# Calculated mean nearest-neighbour distance and formation energy of crystals of space group P4mm

Listed below are 13 crystals of space group P4mm together with their mean nearest-neighbour distance and formation energy, as calculated in GPAW at the LDA level. The mean atomic mass in the table is not a calculated result. It follows directly from the chemical formula. A word of caution: calculations like these cannot establish that every crystal listed can be made, and some exist only on paper.

| crystal | mean nearest-neighbour distance (Å) | mean atomic mass (u) | formation energy (eV/atom) |
|---|---|---|---|
| NaTi2BiO6 | 1.95 | 42.4 | −2.73 |
| YSc2InN4 | 2.20 | 43.7 | −1.62 |
| Sr2TiSnO6 | 2.08 | 43.8 | −3.05 |
| Na2Li2TeSe | 2.73 | 44.4 | −1.09 |
| NaLiCu2Se2 | 2.57 | 52.5 | −0.63 |
| Ti2NbAl10W3 | 2.70 | 63.1 | −0.23 |
| ZrTiPb2O6 | 2.04 | 64.9 | −2.70 |
| Cu2Ag2PF | 2.23 | 65.5 | −0.24 |
| NaLiAg2Se2 | 2.73 | 67.3 | −0.60 |
| Zr2Ge2SeS | 2.65 | 73.1 | −1.26 |
| CsKHI | 2.92 | 75.0 | −0.98 |
| Na2Ag2TeSe | 2.84 | 78.0 | −0.55 |
| Ta3Ag3Sn2 | 2.86 | 138.0 | 0.06 |

The highest formation energy in the table belongs to Ta3Ag3Sn2, at 0.06 eV/atom, and the lowest to Sr2TiSnO6, at −3.05 eV/atom. There is a tendency, rather than a strict rule, for a higher formation energy to accompany a larger mean nearest-neighbour distance. Compare Ti2NbAl10W3 with CsKHI. The formation energy is −0.23 eV/atom for Ti2NbAl10W3 and −0.98 eV/atom for CsKHI, so Ti2NbAl10W3 has the higher formation energy, but its mean nearest-neighbour distance is smaller: 2.70 Å against 2.92 Å. The 3 crystals that contain oxygen have a mean formation energy of −2.83 eV/atom, the others a mean of −0.71 eV/atom.